What follows is a table of minimum optical phonon frequency, maximum zone-centre phonon frequency without LO shift and density for 9 crystals of four elements, computed with vdW-DF-cx in SIESTA.

| crystal | min. optical phonon at Γ (cm⁻¹) | max. phonon at Γ, no LO shift (cm⁻¹) | density (g/cm³) |
|---|---|---|---|
| ScInGeS (P3m1) | 80.0 | 276.93 | 4.4 |
| GeSb2Te3Se (R3m) | 40.0 | 181.02 | 6.1 |
| Ba2CuO2F (R-3m) | 45.7 | 621.05 | 5.0 |
| GePbSeS (R3m) | 62.5 | 202.73 | 6.6 |
| ZnHgTeSe (R3m) | 22.5 | 210.01 | 6.7 |
| ScInSiS (P3m1) | 82.8 | 320.57 | 3.8 |
| TiZnCu2S4 (I-42m) | 54.1 | 415.72 | 4.1 |
| ZrZnCu2Se4 (I-42m) | 35.8 | 264.48 | 5.3 |
| KNaAl2Te4 (I422) | 53.3 | 340.71 | 4.3 |

Mostly, the crystals with a higher density show a lower maximum zone-centre phonon frequency without LO shift. Compare Ba2CuO2F with ScInSiS: Ba2CuO2F has the higher density, 5.0 g/cm³ against 3.8 g/cm³, while its maximum zone-centre phonon frequency without LO shift of 621.05 cm⁻¹ is higher than the 320.57 cm⁻¹ of ScInSiS.

The same thing happens with ZnHgTeSe and GeSb2Te3Se. Although ZnHgTeSe has a higher density (6.7 g/cm³ vs. 6.1 g/cm³), its maximum zone-centre phonon frequency without LO shift is higher, with 210.01 cm⁻¹ for ZnHgTeSe against 181.02 cm⁻¹ for GeSb2Te3Se. Of all entries, ZnHgTeSe shows the highest density, 6.7 g/cm³, and ScInSiS the lowest, 3.8 g/cm³. The 4 crystals that contain selenium have a mean density of 6.2 g/cm³, the others one of 4.3 g/cm³.

Whether every crystal here can be made is not something these calculations show. Some are known only on paper.